Calculated values of minimum direct gap, formation energy and density across crystals of space group I-4m2

For 15 crystals of space group I-4m2, the minimum direct gap, formation energy and density were calculated with r2SCAN using the unnamed code, and the results are collected in the table below.

| crystal | minimum direct gap (eV) | formation energy (eV/atom) | density (g/cm³) |
|---|---|---|---|
| AlGa4Sb5 | 0.63 | -0.24 | 5.243 |
| GaIn2As2P | 0.51 | -0.39 | 5.189 |
| GaIn2As3 | 0.20 | -0.40 | 5.472 |
| Ga3As2P | 1.38 | -0.47 | 4.933 |
| AlGa2In2N5 | 1.23 | -0.56 | 6.086 |
| ZnCd4Te4Se | 1.10 | -0.59 | 5.636 |
| MgZn4Te5 | 1.92 | -0.65 | 5.188 |
| RbMg2AsSe | 1.11 | -0.91 | 2.981 |
| Y2CuPSe2 | 1.39 | -1.25 | 4.230 |
| MgZn4O5 | 1.56 | -1.87 | 5.149 |
| La3Ge2N3O4 | 1.50 | -1.99 | 7.270 |
| ZrGeO4 | 4.08 | -2.63 | 5.085 |
| HfSi2GeO8 | 2.24 | -2.68 | 5.985 |
| HfTiSiSnO8 | 3.20 | -2.79 | 6.104 |
| LuScV2O8 | 3.15 | -3.19 | 5.085 |

The highest density in the table belongs to La3Ge2N3O4, at 7.270 g/cm³, and the lowest to RbMg2AsSe, at 2.981 g/cm³. Sorting by formation energy does not bring the density into any recognisable order.